Crystals of space group I4/mmm that contain oxygen, lattice parameter a and band gap from calculation

Calculations with AM05 in SIESTA give the lattice parameter a and band gap of the 8 crystals of space group I4/mmm that contain oxygen shown in the table.

| crystal | a (Å) | band gap (eV) |
|---|---|---|
| CsLi2CuO2 | 4.19 | 2.28 |
| SrLi2Ta2O7 | 3.95 | 2.07 |
| Ba3Sn2O7 | 4.18 | 1.46 |
| Sc2SeO2 | 3.59 | 1.17 |
| Nb2O5 | 5.24 | 0.85 |
| Na2NiO2 | 4.53 | 0.70 |
| Ga2SeO2 | 3.55 | 0.00 |
| Sr2AgO4 | 4.07 | 0.00 |

Among these crystals the lattice parameter a is largest for Nb2O5 (5.24 Å) and smallest for Ga2SeO2 (3.55 Å). Across the table, band gap does not follow lattice parameter a in any evident way. The lattice parameter a of Sc2SeO2 (3.59 Å) is close to that of Ga2SeO2 (3.55 Å), while the band gap is 1.17 eV and 0.00 eV respectively.